Table of formation energy, mean nearest-neighbour distance and density, crystals of two elements

The following table contains the formation energy, mean nearest-neighbour distance and density of 9 crystals of two elements. All values are calculated, using PET-OMat-S in UPET.

<table>
<tr><th>crystal</th><th>structure</th><th>formation energy (eV/atom)</th><th>mean nearest-neighbour distance (Å)</th><th>density (g/cm³)</th></tr>
<tr><td>Mg3Zr</td><td>Cu3Au type</td><td>0.05</td><td>3.1566</td><td>3.064</td></tr>
<tr><td>Zr2Ta3</td><td>R-3m</td><td>0.13</td><td>2.9118</td><td>12.170</td></tr>
<tr><td>HfRu</td><td>CsCl type</td><td>−0.79</td><td>2.8079</td><td>13.619</td></tr>
<tr><td>TiMo3</td><td>P4/mmm</td><td>−0.10</td><td>2.7333</td><td>8.866</td></tr>
<tr><td>RhRu</td><td>Cmmm</td><td>0.39</td><td>2.6658</td><td>11.799</td></tr>
<tr><td>PtAs</td><td>NiAs type</td><td>−0.24</td><td>2.6452</td><td>12.263</td></tr>
<tr><td>Cu3Ge</td><td>Pmmn</td><td>−0.01</td><td>2.5940</td><td>8.585</td></tr>
<tr><td>Al3Ni</td><td>C2/m</td><td>−0.24</td><td>2.5899</td><td>4.098</td></tr>
<tr><td>SiGe4</td><td>I-4m2</td><td>0.01</td><td>2.4618</td><td>4.580</td></tr>
</table>

The mean nearest-neighbour distance ranges from 2.4618 Å for SiGe4 to 3.1566 Å for Mg3Zr. The table does not suggest any clear connection between the formation energy and the mean nearest-neighbour distance.